### Hafnium vacancies in crystals that contain nitrogen: calculated defect formation energy, maximum shift of a host atom and outward shift of the neighbours

Calculated values of the defect formation energy, maximum shift of a host atom and outward shift of the neighbours are reported for 12 hafnium vacancies in crystals that contain nitrogen. SevenNet 0.13.0 was used throughout, with SevenNet-0 as the method.

| crystal | crystal structure | defect | defect formation energy (eV) | max. shift of a host atom (Å) | mean outward shift of neighbours (Å) |
|---|---|---|---|---|---|
| Hf5CN4 | R-3m | Hf vacancy (site 1 of 3), cell of 29 atoms | 2.3 | 0.129 | 0.11 |
| ZrHf2TiN4 | P2/m | Hf vacancy (site 2 of 2), cell of 31 atoms | 2.7 | 0.118 | 0.10 |
| ZrHf4N5 | R3m | Hf vacancy (site 2 of 4), cell of 29 atoms | 2.2 | 0.275 | 0.25 |
| ZrHf3C2N2 | P4mm | Hf vacancy (site 1 of 3), cell of 31 atoms | 5.9 | 0.153 | 0.08 |
| ZrHfTiN3 | Imm2 | Hf vacancy, cell of 29 atoms | 3.3 | 0.131 | 0.12 |
| Zr3Hf2N5 | C2/m | Hf vacancy, cell of 29 atoms | 2.8 | 0.162 | 0.15 |
| HfNb2CN2 | P-3m1 | Hf vacancy, cell of 23 atoms | 2.8 | 0.108 | 0.11 |
| HfGe2N4 | R3m | Hf vacancy (6-fold site), cell of 27 atoms | 11.3 | 0.105 | 0.01 |
| HfN | NiAs type | Hf vacancy, cell of 35 atoms | 3.2 | 0.120 | 0.10 |
| Hf3N2 | R-3m | Hf vacancy (3-fold site), cell of 34 atoms | −0.2 | 0.095 | 0.09 |
| Hf3TiN4 | Pmm2 | Hf vacancy (site 1 of 3), cell of 31 atoms | 3.7 | 0.095 | 0.08 |
| ZrHfN2 | Pm | Hf vacancy (site 3 of 3), cell of 23 atoms | 2.8 | 0.145 | 0.13 |

A tendency for the outward shift of the neighbours to be larger in crystals whose maximum shift of a host atom is larger can be seen in the table. This tendency does not hold for the Hf vacancy in ZrHf3C2N2 and the Hf vacancy in HfNb2CN2. Although the Hf vacancy in ZrHf3C2N2 has the larger maximum shift of a host atom of the two (0.153 Å against 0.108 Å), its outward shift of the neighbours, 0.08 Å, is smaller than that of the Hf vacancy in HfNb2CN2, 0.11 Å. The mean outward shift of the neighbours amounts to 0.14 Å for the 6 crystals that contain zirconium and to 0.08 Å for the others.

The energies reported for the defects, which are all neutral, correspond to the exchange of atoms with the pure elements.